In this section we look at 6 crystals of space group P-43m that contain antimony, whose elastic constant C11, elastic constant C12, Young's modulus and formation energy were calculated with PET-OMAD-S in UPET 0.3.1 and are given in the table below.

```
crystal	C11 (GPa)	C12 (GPa)	Young's modulus (GPa)	formation energy (eV/atom)
Mg3Cu3Sb4	64.9	51.9	21	-0.003
Al3InSb4	72.5	36.6	67	-0.101
In4SbP3	81.1	44.4	71	-0.135
B4SbP3	251.7	84.7	259	-0.141
Ga4SbP3	106.9	50.6	102	-0.282
Al4SbP3	105.7	55.7	94	-0.406
```

The formation energy ranges from -0.406 eV/atom for Al4SbP3 up to -0.003 eV/atom for Mg3Cu3Sb4. In most cases, a crystal with a higher elastic constant C11 has a lower formation energy, though this should be read as a tendency rather than a strict rule. Looking closely, B4SbP3 and Al4SbP3 do not fit the pattern. The elastic constant C11 is 251.7 GPa for B4SbP3 and 105.7 GPa for Al4SbP3, while the formation energy is -0.141 eV/atom for B4SbP3 and -0.406 eV/atom for Al4SbP3, so the formation energy of B4SbP3 is higher. Consider B4SbP3 -0.141 eV/atom, Al4SbP3 -0.406 eV/atom, Ga4SbP3 -0.282 eV/atom, In4SbP3 -0.135 eV/atom. Here one element moves down its group of the periodic table, and the formation energy goes up at some steps and down at others.